### Crystals of space group P-62m that contain arsenic, calculated mean nearest-neighbour distance and formation energy

The mean nearest-neighbour distance and formation energy of 6 crystals of space group P-62m that contain arsenic were calculated with SevenNet-l3i5 in SevenNet and are listed below. Unlike the other columns, the mean atomic mass is not a result of the calculations but of the formula.

```
crystal   mean nearest-neighbour distance (Å)  formation energy (eV/atom)  mean atomic mass (u)
Mg4AsI5                                2.7301                     -0.9208                  80.7
MnRuAs                                 2.5258                     -0.2321                  77.0
MnFeAs                                 2.4180                     -0.2580                  61.9
Mg4AsCl5                               2.5326                     -1.5041                  34.9
Mg4AsBr5                               2.6234                     -1.2605                  57.2
FePtAs                                 2.4697                     -0.0411                 108.6
```

The formation energy tends to be higher where the mean atomic mass is higher. This does not hold for Mg4AsI5 and MnRuAs. The mean atomic mass of Mg4AsI5, 80.7 u, exceeds the 77.0 u of MnRuAs, but the formation energy of Mg4AsI5 is lower: -0.9208 eV/atom against -0.2321 eV/atom. The highest formation energy belongs to FePtAs, at -0.0411 eV/atom. The lowest belongs to Mg4AsCl5, at -1.5041 eV/atom.